**Formation energy, volume per atom and density of crystals of two elements**

Each of the 8 crystals of two elements in the table was calculated with PET-OMat-S in UPET 0.3.1, and the table gives the resulting formation energy, volume per atom and density.

| crystal | formation energy (eV/atom) | volume per atom (Å³) | density (g/cm³) |
|---|---|---|---|
| Ag3Au (Cu3Au type) | -0.06 | 17.81 | 12.131 |
| Co2Ag (CdI2 type) | 0.29 | 13.28 | 9.407 |
| Cd4Co3 (C2/m) | 0.29 | 17.12 | 8.679 |
| TiRh (CsCl type) | -0.72 | 14.99 | 8.349 |
| BeNi (CsCl type) | -0.49 | 8.82 | 6.373 |
| Li3In2 (R-3m) | -0.32 | 19.03 | 4.371 |
| BaH2 (fluorite) | -0.49 | 21.33 | 3.616 |
| Li2S (P6_3/mmc) | -1.19 | 15.70 | 1.619 |

The density ranges from 1.619 g/cm³ for Li2S to 12.131 g/cm³ for Ag3Au. As a rule, though not without exceptions, the formation energy is higher for crystals whose density is higher. A departure from this pattern is seen for TiRh and Li3In2. Their densities are 8.349 g/cm³ and 4.371 g/cm³, so TiRh has the higher density, but the formation energies are -0.72 eV/atom and -0.32 eV/atom, so the formation energy of TiRh is lower.